# Crystals that contain indium: calculated maximum zone-centre phonon frequency without LO shift, minimum optical phonon frequency and mean nearest-neighbour distance

The table contains 9 crystals that contain indium. For each crystal it shows the maximum zone-centre phonon frequency without LO shift, minimum optical phonon frequency and mean nearest-neighbour distance, calculated with PET-OMat-S+D3(BJ) in UPET.

```
crystal,"max. phonon at Γ, no LO shift (cm⁻¹)",min. optical phonon at Γ (cm⁻¹),mean nearest-neighbour distance (Å)
Ga3InTeSe3 (P3m1),286.8,17.35,2.549
GaInTe2 (P-3m1),239.6,18.58,2.701
LiInNCl (R3m),471.9,38.53,2.290
In2O3 (Cmc2_1),608.8,39.20,2.119
Ga5InP6 (Cm),382.7,49.12,2.367
NaInSe2 (R-3m),205.1,94.80,2.826
YAlInN3 (P2_1),704.8,112.46,2.000
Sc4InN5 (Immm),628.5,124.53,2.227
YSc3InN5 (Cm),596.3,126.70,2.233
```

The mean nearest-neighbour distance is largest for NaInSe2, at 2.826 Å, and smallest for YAlInN3, at 2.000 Å. In general, the maximum zone-centre phonon frequency without LO shift is lower where the mean nearest-neighbour distance is larger, although there are exceptions. The tendency does not hold for Sc4InN5 and In2O3. For Sc4InN5, the mean nearest-neighbour distance is 2.227 Å and the maximum zone-centre phonon frequency without LO shift is 628.5 cm⁻¹. For In2O3, they are 2.119 Å and 608.8 cm⁻¹. So Sc4InN5 has the larger mean nearest-neighbour distance but the higher maximum zone-centre phonon frequency without LO shift. This type of calculation does not establish that all of these crystals can be made, and some of them have never existed outside calculations.